### Point defects in crystals that contain tantalum and their calculated density of states near the Fermi level and outward shift of the neighbours

Calculated values of the density of states near the Fermi level and outward shift of the neighbours for 13 point defects in crystals that contain tantalum are summarized below. The calculations used PBE as implemented in the unnamed plane-wave code.

| crystal | crystal structure | defect | DOS within 0.4 eV of the Fermi level (states/eV per atom) | mean outward shift of neighbours (Å) |
|---|---|---|---|---|
| Ta2NbCN2 | Pm | Ta vacancy (3-fold site), cell of 35 atoms | 0.289 | 0.137 |
| TiTaAlC | P6_3mc | Ta-on-Ti antisite, cell of 32 atoms | 0.343 | 0.014 |
| Sc2Ta2GaAs | F222 | Sc-on-Ga antisite, cell of 36 atoms | 0.534 | 0.065 |
| HfTa3C4 | R-3m | Hf-on-Ta antisite, +3% biaxial strain in the (111) plane, cell of 32 atoms | 0.309 | 0.029 |
| TaWSe4 | – | W vacancy, sheet, cell of 35 atoms | 0.499 | 0.011 |
| Ta7NbC8 | C2/m | C vacancy (site 1 of 4), cell of 31 atoms | 0.341 | 0.053 |
| HfTaC2 | R-3m | Ta vacancy, cell of 27 atoms | 0.235 | 0.098 |
| TiTa2NbC4 | R3m | Nb vacancy, cell of 31 atoms | 0.281 | 0.040 |
| Ta6In5 | P6_3/mmc | In vacancy (next to 9 Ta), cell of 43 atoms | 0.620 | -0.080 |
| Ta2VN3 | P3 | Ta vacancy (site 4 of 4), cell of 35 atoms | 0.268 | 0.059 |
| Ta6C2N | P312 | C vacancy (site 2 of 2), cell of 26 atoms | 0.382 | 0.010 |
| Ti3TaSi3Ge | Pmm2 | Ta-on-Ge antisite, cell of 32 atoms | 0.673 | -0.026 |
| ZrTaIr2Si2 | Pmn2_1 | Ir-on-Zr antisite, cell of 24 atoms | 0.482 | -0.035 |

The values of the density of states near the Fermi level span a range between the Ta vacancy in HfTaC2, at 0.235 states/eV per atom, and the Ta-on-Ge antisite in Ti3TaSi3Ge, at 0.673 states/eV per atom. The density of states near the Fermi level and the outward shift of the neighbours broadly move in opposite directions: a higher density of states near the Fermi level usually goes with a smaller outward shift of the neighbours. The Sc-on-Ga antisite in Sc2Ta2GaAs runs against this trend. Its density of states near the Fermi level is higher than that of the Ta-on-Ti antisite in TiTaAlC (0.534 states/eV per atom against 0.343 states/eV per atom), yet its outward shift of the neighbours is larger (0.065 Å against 0.014 Å).